Listed below are maximum gap near the Fermi level and defect formation energy of 13 nitrogen vacancies. Every value was calculated with PBEsol using GPAW 26.7.0.

| crystal | crystal structure | defect | max. gap near the Fermi level (eV) | defect formation energy (eV) |
|---|---|---|---|---|
| AlN | rock salt | N vacancy, +0.8% biaxial strain in the (111) plane, cell of 31 atoms | 3.078 | 6.325 |
| Al2B3N5 | C2 | N vacancy (site 1 of 3), cell of 29 atoms | 1.824 | 5.269 |
| Al5InN6 | P3m1 | N vacancy (site 3 of 6), cell of 47 atoms | 1.415 | 5.159 |
| Si3Ge3N8 | P31c | N vacancy (next to 1 Ge and 2 Si), cell of 27 atoms | 1.408 | 4.451 |
| ScAl4InN6 | P3m1 | N vacancy (site 5 of 6), cell of 35 atoms | 1.229 | 4.227 |
| Y2AlN3 | R3 | N vacancy (next to 1 Al and 3 Y), cell of 23 atoms | 0.837 | 4.038 |
| SiGe5N8 | Pm | N vacancy (site 1 of 8), cell of 27 atoms | 1.655 | 3.548 |
| NaNO3 | R-3c | N vacancy, cell of 39 atoms | 1.169 | 3.096 |
| ScAl2InN4 | P2/m | N vacancy (next to 3 Al, 2 In and 1 Sc), cell of 31 atoms | 1.323 | 3.007 |
| Ge5SnN8 | Pm | N vacancy (site 7 of 8), cell of 27 atoms | 0.344 | 2.289 |
| B2PN | R3m | N vacancy, cell of 27 atoms | 0.539 | 2.071 |
| ScAl2In3N6 | P3m1 | N vacancy (site 6 of 6), cell of 35 atoms | 1.410 | 1.482 |
| Ge3Sn3N8 | Imm2 | N vacancy (site 3 of 4), cell of 27 atoms | 0.335 | 1.293 |

At the top of the range, the N vacancy in AlN reaches a maximum gap near the Fermi level of 3.078 eV. At the bottom stands the N vacancy in Ge3Sn3N8 with 0.335 eV. The defect formation energy and the maximum gap near the Fermi level tend to rise together: a crystal whose defect formation energy is higher usually has a larger maximum gap near the Fermi level. Against the trend, the maximum gap near the Fermi level of the N vacancy in Y2AlN3 (0.837 eV) is smaller than that of the N vacancy in ScAl2In3N6 (1.410 eV), even though the defect formation energy of the N vacancy in Y2AlN3 is higher, 4.038 eV against 1.482 eV. Defect energies are given for neutral defects, with atoms exchanged with the pure elements.